### Shear modulus, elastic constant C33 and mean nearest-neighbour distance for a set of crystals that contain silicon

Values of shear modulus, elastic constant C33 and mean nearest-neighbour distance for 15 crystals that contain silicon are given below. They were calculated with UPET at the PET-OMat-S level.

\begin{tabular}{lrrr}
\hline
crystal & shear modulus (GPa) & C33 (GPa) & mean nearest-neighbour distance (Å) \\
\hline
SiSnC2 (P3m1) & 118.0 & 381.2 & 1.97 \\
HfCo6Si3Ge3 (P-6m2) & 109.3 & 464.5 & 2.39 \\
MgTa11Si8 (P4/m) & 106.0 & 297.9 & 2.54 \\
Ti3Co3Si2Ge (P-6) & 89.0 & 258.8 & 2.43 \\
LiFe3Co3Si4 (R3m) & 82.7 & 339.7 & 2.35 \\
Ti2Pt2SiGe (R3m) & 62.7 & 266.9 & 2.55 \\
ZrTiSi (P4/nmm) & 54.9 & 248.1 & 2.72 \\
HfSiC2 (R3m) & 54.2 & 343.0 & 1.98 \\
Si14GePb (P-4m2) & 51.6 & 129.1 & 2.39 \\
Si6SnC (R3m) & 51.2 & 175.9 & 2.16 \\
MnPdSi (P-62m) & 49.1 & 192.5 & 2.42 \\
Ni3Pt3Si2Ge (I-4m2) & 49.0 & 203.5 & 2.40 \\
Co2PtRuSi8 (R3m) & 44.5 & 212.6 & 2.35 \\
La2FeRuSi2 (P-4m2) & 34.1 & 60.2 & 2.61 \\
SiGePb2 (R3m) & 24.6 & 83.4 & 2.74 \\
\hline
\end{tabular}

HfCo6Si3Ge3 and La2FeRuSi2 mark the two ends of the elastic constant C33 range. The value is 464.5 GPa for HfCo6Si3Ge3 and 60.2 GPa for La2FeRuSi2. Crystals with a higher shear modulus mostly have a higher elastic constant C33 as well. An exception: Ti3Co3Si2Ge has a higher shear modulus than HfSiC2 (89.0 GPa against 54.2 GPa), yet its elastic constant C33 of 258.8 GPa is lower than the 343.0 GPa of HfSiC2. The same happens for Si14GePb and Co2PtRuSi8. Of the two, Si14GePb has the higher shear modulus (51.6 GPa vs. 44.5 GPa). Its elastic constant C33 is still lower (129.1 GPa vs. 212.6 GPa).